# Survey of volume per atom and density across elemental crystals

This section reports calculated volume per atom and density for 17 elemental crystals. All values come from PBEsol calculations carried out in VASP 6.6.1.

| crystal | volume per atom (Å³) | density (g/cm³) |
|---|---|---|
| Fe (diamond) | 13.8 | 6.7 |
| Nb (Fmmm) | 18.3 | 8.4 |
| Hg (fcc) | 23.6 | 14.1 |
| Nb (I4/mmm) | 17.8 | 8.7 |
| Sc (Pm-3n) | 24.5 | 3.0 |
| Sr (bcc) | 51.0 | 2.9 |
| K (C2/m) | 73.5 | 0.9 |
| Sn (Immm) | 26.6 | 7.4 |
| Cr (P6/mmm) | 11.4 | 7.6 |
| La (Pm-3n) | 33.9 | 6.8 |
| Te (Cmmm) | 31.2 | 6.8 |
| Sr (hcp) | 52.9 | 2.8 |
| Tl (Pm-3m) | 30.9 | 11.0 |
| K (I4_1/amd) | 71.2 | 0.9 |
| Pd (hcp) | 14.6 | 12.1 |
| Tc (P6_3/mmc) | 14.0 | 11.5 |
| Cu (bcc) | 11.4 | 9.2 |

Taken as a whole, the table suggests that a lower density usually accompanies a larger volume per atom. An exception is Tl compared with Fe: although the volume per atom of Tl is larger (30.9 Å³ against 13.8 Å³), its density is higher (11.0 g/cm³ against 6.7 g/cm³). Although Tl has the larger volume per atom, it is the denser of the two because its atoms are heavier on average, 204 u against 56 u for Fe.